## Computed mean nearest-neighbour distance, formation energy and density across crystals that contain strontium

For this exercise we computed the mean nearest-neighbour distance, formation energy and density of 12 crystals that contain strontium with PET-MAD-S 1.6, using UPET 0.3.1, and collected the results in the following table. The column with the mean atomic mass is derived from the formula and does not come from the calculations.

```
crystal               mean atomic mass (u)  mean nearest-neighbour distance (Å)  formation energy (eV/atom)  density (g/cm³)
SrSi6 (Cmcm)                          36.6                               2.4968                       -0.07             3.17
SrAlSi (P-6m2)                        47.6                               2.7747                       -0.48             3.18
Sr2N (R-3m)                           63.1                               2.6080                       -0.70             3.58
Sr2ZnH6 (I4/mmm)                      27.4                               2.0649                       -0.44             3.85
SrCd2S3 (Cmmm)                        68.1                               2.6387                       -1.10             4.39
Sr2BrN (R-3m)                         67.3                               2.7915                       -1.59             4.54
SrTlI3 (Cmcm)                        134.5                               3.3121                       -1.64             5.15
SrLi2Ta2Se7 (I4/mmm)                  84.7                               2.6067                       -1.06             6.14
Sr2AuN (Cmcm)                         96.6                               2.6966                       -0.77             6.82
SrTl (CsCl type)                     146.0                               3.5129                       -0.53             7.26
SrPtSb (P-6m2)                       134.8                               2.9013                       -1.08             8.31
SrHfN2 (R-3m)                         73.5                               2.3431                       -1.65             8.63
```

The mean nearest-neighbour distance is largest for SrTl, at 3.5129 Å, and smallest for Sr2ZnH6, at 2.0649 Å. On the whole, the mean nearest-neighbour distance rises along with the mean atomic mass: where the mean atomic mass is higher, the mean nearest-neighbour distance is usually larger too. You can see an exception in SrLi2Ta2Se7 and SrAlSi: SrLi2Ta2Se7 has the higher mean atomic mass of the two, 84.7 u compared with 47.6 u, and still its mean nearest-neighbour distance (2.6067 Å) is smaller than that of SrAlSi (2.7747 Å).